Mean nearest-neighbour distance, band gap, surface energy and electron affinity for a set of films with (100) faces that contain oxygen

Each row of the table is one of 7 films with (100) faces that contain oxygen, and the columns give its mean nearest-neighbour distance, band gap, surface energy and electron affinity. The numbers were calculated in Quantum ESPRESSO 7.5 with PBE.

| crystal | crystal structure | film | mean nearest-neighbour distance (Å) | band gap (eV) | surface energy (J/m²) | electron affinity (eV) |
|---|---|---|---|---|---|---|
| TaVO5(100) | Pmn2_1 | 7.5 Å | 1.7526 | 2.01 | 0.38 | 4.83 |
| CdSiO3(100) | C2/m | 20.2 Å | 1.7604 | 2.05 | 0.08 | 4.90 |
| MgSiO3(100) | C2/m | 10.4 Å | 1.7848 | 3.13 | 0.91 | 3.41 |
| ScAlO3(100) | C2/m | 12.5 Å | 1.8421 | 4.15 | 0.51 | 2.29 |
| HfTiO4(100) | Pmn2_1 | 5.9 Å | 1.8435 | 4.14 | 0.32 | 3.42 |
| MgO(100) | P4_2/mnm | 11.1 Å | 1.9240 | 2.99 | 0.93 | 2.49 |
| Ti2O3(100) | Pnma | 3.9 Å | 1.9546 | 0.50 | 0.93 | 4.01 |

The band gap and the electron affinity mostly move in opposite directions: a larger band gap usually comes with a smaller electron affinity. CdSiO3(100) and Ti2O3(100) go against this tendency. CdSiO3(100) has the larger band gap of the two (2.05 eV against 0.50 eV), yet its electron affinity (4.90 eV) is larger than that of Ti2O3(100) (4.01 eV).

The largest band gap here is that of ScAlO3(100), 4.15 eV, and the smallest is that of Ti2O3(100), 0.50 eV. ScAlO3(100) (4.15 eV) and HfTiO4(100) (4.14 eV) are close in band gap, but their electron affinities differ clearly, at 2.29 eV and 3.42 eV.